For 11 crystals of two elements, we calculated the minimum direct gaps with LDA, using VASP 6.6.1. The results are collected in the table below. We used structures that had previously been relaxed with HSE06+D3. The mean atomic mass needs no calculation beyond the formula of each crystal.

| crystal | structure | mean atomic mass (u) | minimum direct gap (eV) |
|---|---|---|---|
| CO2 | Pbcn | 15 | 6.32 |
| CO2 | Pnma | 15 | 6.39 |
| CF4 | C2/c | 18 | 9.11 |
| Se2C | Pnma | 57 | 2.48 |
| Al2Se5 | C2/m | 64 | 1.42 |
| InS | R-3m | 73 | 0.64 |
| Te2C | Pnma | 89 | 1.19 |
| HgCl2 | Pnma | 90 | 2.71 |
| GeI3 | R-3 | 113 | 1.93 |
| BiSe2 | C2/m | 122 | 0.66 |
| Bi2Te3 | R-3m | 160 | 0.31 |

Of all the entries, CF4 reaches the largest minimum direct gap (9.11 eV), while Bi2Te3 has the smallest minimum direct gap (0.31 eV). Crystals with a larger minimum direct gap tend to have a lower mean atomic mass, though not necessarily without exceptions. One departure concerns HgCl2 and Al2Se5. With 2.71 eV, HgCl2 has a larger minimum direct gap than Al2Se5 with 1.42 eV, but its mean atomic mass is higher: 90 u compared with 64 u. Of the crystals listed, 5 contain carbon. Their minimum direct gap averages 5.10 eV, against 1.28 eV for the remaining ones.